**Computed mean nearest-neighbour distance, density and formation energy for crystals that contain cobalt**

The following table holds mean nearest-neighbour distance, density and formation energy of 15 crystals that contain cobalt, as computed with LDA in GPAW 26.7.0. The mean atomic mass is not a calculated result. It follows directly from the formula. Whether each of these crystals can actually be made does not follow from the calculations, and some are known only on paper.

\begin{tabular}{lrrrrr}
\hline
crystal & structure & mean nearest-neighbour distance (Å) & mean atomic mass (u) & density (g/cm³) & formation energy (eV/atom) \\
\hline
LaYCo2O6 & R32 & 1.968 & 44 & 7.2 & -2.596 \\
NbCoSi & half-Heusler & 2.396 & 60 & 7.1 & -0.750 \\
TaCoSi & half-Heusler & 2.397 & 89 & 10.5 & -0.737 \\
LuYCo6B4 & P6/mmm & 2.167 & 55 & 9.0 & -0.622 \\
YScGa10Co2 & Pmmm & 2.519 & 68 & 7.2 & -0.539 \\
Co2SiGe & P2\_1 & 2.306 & 55 & 8.2 & -0.525 \\
BeGaCo2 & Heusler & 2.343 & 49 & 8.2 & -0.348 \\
TaNbCo6 & P4/mmm & 2.514 & 78 & 11.6 & -0.308 \\
TaCo6W & Fm-3m & 2.503 & 90 & 13.4 & -0.257 \\
Mn2Co4GeSb & R-3m & 2.415 & 67 & 9.5 & -0.092 \\
MnCo2 & CdI2 type & 2.381 & 58 & 9.8 & -0.002 \\
CoPt & NiAs type & 2.593 & 127 & 16.5 & 0.018 \\
FeCo & CsCl type & 2.397 & 57 & 9.0 & 0.022 \\
MnFe3Co2 & P-3m1 & 2.383 & 57 & 9.0 & 0.098 \\
CoAg & WC type & 2.639 & 83 & 10.4 & 0.477 \\
\hline
\end{tabular}

The density and the mean atomic mass tend to rise together here: a higher density usually comes with a higher mean atomic mass. Compare LuYCo6B4 with NbCoSi: the density of LuYCo6B4 is higher (9.0 g/cm³ against 7.1 g/cm³), and still its mean atomic mass is lower, at 55 u against 60 u.

The larger volume per atom explains why NbCoSi is less dense than LuYCo6B4 despite its heavier atoms. The volume per atom is 14.11 Å³ for NbCoSi and 10.15 Å³ for LuYCo6B4, and density equals mean atomic mass over volume per atom. The comparison of FeCo with YScGa10Co2 yields a further exception. Here FeCo shows the higher density, 9.0 g/cm³ against 7.2 g/cm³ for YScGa10Co2, and still its mean atomic mass is lower, namely 57 u rather than 68 u. Although the atoms of YScGa10Co2 are heavier than those of FeCo, YScGa10Co2 has the lower density. The reason is the volume per atom: 15.64 Å³ for YScGa10Co2 against 10.61 Å³ for FeCo. Density is the mean atomic mass divided by that volume.